For 8 crystals of space group P4mm, minimum direct gaps were calculated with MS2, using VASP 6.6.1. Atomic positions and cells were first relaxed with PBEsol. Mean atomic mass is fixed by the formula, so it is not a result of these calculations.

| crystal | minimum direct gap (eV) | mean atomic mass (u) |
|---|---|---|
| CaSc2Sn2 | 0.35 | 73 |
| BaHfCl2O2 | 2.24 | 70 |
| ZrTiPb2O6 | 2.87 | 65 |
| PbTiO3 | 2.50 | 61 |
| Ba2ZrTiO6 | 2.80 | 51 |
| BaSrTi2O6 | 2.63 | 42 |
| Sr2ZrTiO6 | 3.00 | 41 |
| Ca2ZrTiO6 | 3.47 | 32 |

A smaller minimum direct gap is mostly found in crystals whose mean atomic mass is higher. Compare ZrTiPb2O6 and BaSrTi2O6: the mean atomic mass is higher for ZrTiPb2O6 (65 u, against 42 u), but the minimum direct gap is larger (2.87 eV, against 2.63 eV). 4 crystals here contain zirconium. Their minimum direct gap averages 3.04 eV, against 1.93 eV for the others.